# Band gap, formation energy and volume per atom of crystals that contain calcium

Below are band gap, formation energy and volume per atom of 11 crystals that contain calcium. We calculated them with CP2K at the PBEsol level.

```
crystal     structure  band gap (eV)  formation energy (eV/atom)  volume per atom (Å³)
Ca2ZrSnO6       Fm-3m           3.48                     -2.6427                13.674
SrCa3Nb2O9      P-3m1           2.90                     -2.8559                15.097
Ca2TaBiO6        I4/m           2.58                     -2.4858                14.125
CaTiO3           Pnma           2.40                     -3.2740                11.148
CaTi2SnO6        P4mm           1.29                     -2.7848                12.188
Ca3P2           P-3m1           1.11                     -1.1115                26.241
CaGaGeH          P3m1           0.33                     -0.4676                17.463
CaCdGe          P-62m           0.00                     -0.5090                22.913
CaLaSn6        P4/mmm           0.00                     -0.5203                27.616
CaTi2S4          P2/m           0.00                     -1.7195                19.285
Ca3InO          Pm-3m           0.00                     -1.4601                22.826
```

The mean band gap is 2.11 eV for the 6 crystals that contain oxygen. It is 0.29 eV for all other entries. The volume per atom and the band gap tend to move in opposite directions. SrCa3Nb2O9 breaks the pattern when set beside CaTi2SnO6. Its volume per atom is larger (15.097 Å³ against 12.188 Å³). Its band gap, however, is larger (2.90 eV against 1.29 eV).

Calculations like these do not show which crystals can be made. A few of the crystals listed exist only on paper.